**Table of change in volume per atom and distance to the site's neighbours for lead-doped crystals**

I calculated the change in volume per atom and distance to the site's neighbours of 10 lead-doped crystals with CHGNet 0.3.0, using the chgnet package, and put the results in the table below.

| crystal | crystal structure | defect | change in volume (%) | mean distance to neighbours (Å) |
|---|---|---|---|---|
| B6P | R-3m | Pb-doped, cell of 28 atoms | 5.76 | 2.244 |
| ScGaIn2O6 | R3 | Pb-doped, cell of 40 atoms | 3.25 | 2.298 |
| LiSn2BiO6 | R3 | Pb-doped, cell of 40 atoms | 0.91 | 2.373 |
| ZnO | zinc blende | Pb-doped, cell of 32 atoms | 3.67 | 2.377 |
| Mg3BN3 | P6_3/mmc | Pb-doped, cell of 42 atoms | 2.83 | 2.490 |
| AlFeBi2O6 | R3 | Pb-doped, cell of 40 atoms | 0.06 | 2.530 |
| GaInAsP | R3m | Pb-doped, cell of 28 atoms | 3.18 | 2.782 |
| AgGaS2 | I-42d | Pb-doped, cell of 64 atoms | 1.48 | 2.790 |
| SrTiO3 | I4/mcm | Pb-doped, cell of 40 atoms | 0.29 | 2.813 |
| Tl3Br2Cl | P-6m2 | Pb-doped, −2.4% biaxial strain in the (0001) plane, cell of 24 atoms | 0.84 | 3.110 |

Pb-doped B6P has the largest change in volume per atom in the table at 5.76 %, and Pb-doped AlFeBi2O6 has the smallest change in volume per atom at 0.06 %. I see a tendency for a larger distance to the site's neighbours to come with a smaller change in volume per atom, with a few entries that don't follow it. One case that doesn't fit is Pb-doped GaInAsP compared with Pb-doped LiSn2BiO6. The distance to the site's neighbours of Pb-doped GaInAsP is 2.782 Å and that of Pb-doped LiSn2BiO6 is 2.373 Å, but the change in volume per atom of Pb-doped GaInAsP (3.18 %) is larger than the 0.91 % of Pb-doped LiSn2BiO6.